For 13 films with (110) faces that contain phosphorus, we calculated the band gap and ionisation energy. The calculations used HSE06@PBE and were carried out in GPAW. These calculations start from structures relaxed with PBE.

```
crystal        crystal structure                     film  band gap (eV)  ionisation energy (eV)
Ba3ZnP2S(110)             P4/mmm                    9.9 Å          1.157                   3.803
In3SbP2(110)                   –  13 Å, Sb at the surface          0.902                   4.594
In2SbP(110)                    –   8 Å, Sb at the surface          1.188                   4.598
Ga5Sb3P2(110)                  –   11 Å, P at the surface          0.642                   5.031
In3AsP2(110)                   –  13 Å, As at the surface          1.452                   5.327
InP(110)             zinc blende                    8.4 Å          1.825                   5.628
Ga2InP3(110)              Cmc2_1                   11.7 Å          2.184                   5.726
BP(110)              zinc blende                   16.1 Å          1.197                   5.916
GaP(110)             zinc blende                    3.9 Å          2.632                   6.074
MgGeP2(110)                I-42d                    4.1 Å          2.055                   6.085
AlP(110)             zinc blende                   15.6 Å          1.973                   6.186
ZnGeP2(110)                I-42d                    3.9 Å          2.044                   6.205
LiPN2(110)                 I-42d                    8.1 Å          4.378                   7.038
```

At the top of the band gap scale sits LiPN2(110), with 4.378 eV. At the bottom sits Ga5Sb3P2(110), with 0.642 eV. The band gap and the ionisation energy mostly move together. A larger band gap usually comes with a higher ionisation energy. Ga2InP3(110) and AlP(110) break the pattern. The band gap of Ga2InP3(110), 2.184 eV, is larger than the 1.973 eV of AlP(110). Even so, its ionisation energy is lower: 5.726 eV against 6.186 eV. A similar case involves GaP(110) and ZnGeP2(110). Here GaP(110) has the larger band gap of the two, 2.632 eV compared with 2.044 eV. But its ionisation energy, 6.074 eV, is lower than the 6.205 eV found for ZnGeP2(110). By band gap, In2SbP(110) and BP(110) are close to twins, at 1.188 eV and 1.197 eV. By ionisation energy, they are clearly apart, at 4.598 eV and 5.916 eV.